Elastic constant C33, shear modulus, maximum zone-centre phonon frequency without LO shift and Debye temperature of crystals that contain indium from calculation

All values of elastic constant C33, shear modulus, maximum zone-centre phonon frequency without LO shift and Debye temperature in the table refer to 7 crystals that contain indium and were computed with the unnamed code at the LDA level.

```
crystal            C33 (GPa)  shear modulus (GPa)  max. phonon at Γ, no LO shift (cm⁻¹)  elastic Debye temperature (K)
Y2ScInN4 (R-3m)          357               114.53                                593.69                            598
ScInO3 (R-3)             247                76.04                                634.16                            528
InMo3S3 (P6_3/m)         339                27.58                                369.67                            260
AlGaIn2O6 (P-6m2)        322                88.18                                736.60                            556
ScInCdO4 (R3m)           254                37.99                                595.81                            357
InPS4 (I-4)               40                14.32                                545.33                            242
TiInN2 (P4/mmm)          309               112.80                                538.70                            590
```

Ranked by Debye temperature, the crystals stand in precisely the order they take when ranked by shear modulus. Among the crystals in the table, Y2ScInN4 has the highest shear modulus (114.53 GPa), whereas InPS4 has the lowest (14.32 GPa).